For 6 crystals of space group P-62m that contain chlorine I have put together the band gap, lattice parameter c and formation energy below. None of these numbers are measured. They come from PBEsol calculations run in VASP.

\begin{tabular}{lrrr}
\hline
crystal & band gap (eV) & c (Å) & formation energy (eV/atom) \\
\hline
BaCl2 & 4.4 & 4.6020 & -2.60 \\
Mg4AsBr3Cl2 & 2.0 & 5.4051 & -1.35 \\
Ba2SrCl6 & 4.2 & 4.4226 & -2.61 \\
Mg4AsCl5 & 2.5 & 5.1353 & -1.46 \\
SrCl2 & 4.6 & 4.3800 & -2.54 \\
Y3CCl5 & 0.9 & 3.9678 & -1.21 \\
\hline
\end{tabular}

The band gap does not follow the lattice parameter c in any obvious way in this set. The lattice parameter c ranges from 3.9678 Å for Y3CCl5 up to 5.4051 Å for Mg4AsBr3Cl2.